Listed: 12 films with (110) faces, with their work function and mean nearest-neighbour distance from LDA calculations in the unnamed plane-wave code.

| crystal | crystal structure | film | work function (eV) | mean nearest-neighbour distance (Å) |
|---|---|---|---|---|
| ThS(110) | rock salt | 4.0 Å | 3.27 | 2.79 |
| MnZn3Sn2S6(110) | – | 7 Å, Sn at the surface | 4.03 | 2.47 |
| TiAg(110) | P4/nmm | 4.0 Å | 4.22 | 2.69 |
| MnZnS2(110) | P4/mmm | 9.8 Å | 4.33 | 2.40 |
| PbS(110) | rock salt | 10.4 Å | 4.50 | 2.81 |
| In3Sb2N(110) | – | 14 Å, N at the surface | 4.82 | 2.49 |
| Fe3CoB2(110) | Fmm2 | 8.8 Å | 4.82 | 2.03 |
| Ga2SbN(110) | – | 9 Å, N at the surface | 5.01 | 2.16 |
| Pt2SiGe(110) | Pmc2_1 | 9.3 Å | 5.03 | 2.42 |
| FeSi(110) | CsCl type | 5.8 Å | 5.22 | 2.32 |
| NiCu(110) | P4/mmm | 10.3 Å | 5.27 | 2.41 |
| Au(110) | fcc | 17.2 Å | 5.45 | 2.81 |

The mean nearest-neighbour distance does not follow the work function in any clear way. The work function is largest for Au(110) (5.45 eV) and smallest for ThS(110) (3.27 eV). Mean work function: 4.03 eV for the 4 crystals that contain sulfur, 4.98 eV for the rest.